The entries in the table are the band gaps of 7 crystals that contain tin, computed with PBE in PySCF 2.15.1. These calculations start from structures relaxed with PBEsol, not with the method used for the properties themselves. The mean atomic mass in the table is not a result of the calculations but follows directly from the chemical formula.

| crystal | structure | band gap (eV) | mean atomic mass (u) |
|---|---|---|---|
| SnGeSiC | R3m | 0.000 | 57.86 |
| GeSnTeSe | R3m | 0.232 | 99.48 |
| AgAu2Sn | P-6m2 | 0.000 | 155.13 |
| Si7Sn | P-4m2 | 0.325 | 39.41 |
| Sr2HfSnO6 | I4/m | 4.199 | 56.84 |
| Ba2TiSnO6 | Pmm2 | 1.985 | 53.72 |
| In5Au3Sn3Sb | Amm2 | 0.000 | 136.91 |

With 57.86 u and 56.84 u, SnGeSiC and Sr2HfSnO6 are close in mean atomic mass, yet their band gap is 0.000 eV and 4.199 eV respectively. If the crystals are compared in pairs, the one with the higher mean atomic mass mostly has the smaller band gap. Sr2HfSnO6 and Si7Sn go against this trend. Sr2HfSnO6 has the higher mean atomic mass of the two (56.84 u against 39.41 u), yet its band gap, 4.199 eV, is larger than that of Si7Sn, 0.325 eV.